**Distance to the site's neighbours and change in volume per atom in point defects in crystals that contain indium**

The table lists the distance to the site's neighbours and change in volume per atom of 8 point defects in crystals that contain indium, all calculated with MACE-MPA-0 in MACE 0.3.16.

```
crystal	crystal structure	defect	mean distance to neighbours (Å)	change in volume (%)
ScInN2	R-3m	Ti-doped, cell of 28 atoms	2.1799	-0.888
In2Au	antifluorite	Pd-doped, cell of 24 atoms	2.8164	-1.408
YSc2In2N5	I4mm	25% Ti	2.2818	-0.303
Al2InN3	Cmc2_1	Zn-doped, cell of 24 atoms	2.0521	1.389
GaIn3N4	P3m1	C-doped, cell of 32 atoms	2.1535	0.265
In	bcc	La-doped, cell of 32 atoms	3.4272	-0.271
In2Si2O7	C2/m	Hf-doped, cell of 33 atoms	2.1024	0.126
Sc3InN4	P4/mmm	O-doped, −2.4% biaxial strain in the (001) plane, cell of 32 atoms	2.2995	-0.230
```

We find the largest change in volume per atom for Zn-doped Al2InN3, at 1.389 %, and the smallest change in volume per atom for Pd-doped In2Au, at -1.408 %. The distance to the site's neighbours and the change in volume per atom mostly move in opposite directions in this table.

Compare La-doped In and Ti-doped ScInN2. The distance to the site's neighbours of La-doped In is larger, 3.4272 Å against 2.1799 Å, but its change in volume per atom is larger: -0.271 % against -0.888 %. Compare Ti-doped ScInN2 and C-doped GaIn3N4. Their distance to the site's neighbours nearly matches (2.1799 Å, 2.1535 Å), while the change in volume per atom clearly differs (-0.888 %, 0.265 %).